Calculated minimum optical phonon frequency, elastic constant C13, mean nearest-neighbour distance and bulk modulus of crystals of three elements

We consider here 9 crystals of three elements, whose minimum optical phonon frequency, elastic constant C13, mean nearest-neighbour distance and bulk modulus were computed with HSE06 in the unnamed plane-wave code and are listed in the table that follows.

| crystal | min. optical phonon at Γ (cm⁻¹) | C13 (GPa) | mean nearest-neighbour distance (Å) | bulk modulus (GPa) |
|---|---|---|---|---|
| TaNbN (P4/nmm) | 101 | 196.2 | 2.2241 | 280 |
| AlCo2Ge2 (P-3m1) | 158 | 114.4 | 2.3566 | 156 |
| NbAl5Ni2 (I4/mmm) | 150 | 93.0 | 2.4819 | 146 |
| NbMoSi (P-62m) | 131 | 158.8 | 2.5505 | 241 |
| TiAl5Cu (P4/mmm) | 148 | 89.3 | 2.5660 | 101 |
| Ta2Al3Ni (P6_3/mmc) | 116 | 100.3 | 2.5744 | 181 |
| Ta2Al3Co (R-3m) | 113 | 110.2 | 2.5851 | 188 |
| Ta2Al3Rh (P6_3/mmc) | 76 | 124.4 | 2.6091 | 191 |
| Y3Mg2Zn (P-3m1) | 79 | 15.4 | 3.2056 | 48 |

A higher elastic constant C13 tends to accompany a higher bulk modulus in this table. Compare AlCo2Ge2 with Ta2Al3Ni: the elastic constant C13 is higher for AlCo2Ge2 (114.4 GPa, against 100.3 GPa), whereas the bulk modulus is lower (156 GPa, against 181 GPa). The elastic constant C13 ranges from 15.4 GPa for Y3Mg2Zn to 196.2 GPa for TaNbN. If one separates the 3 crystals that contain niobium from the others, the mean elastic constant C13 is 149.3 GPa in the first group and 92.3 GPa in the second.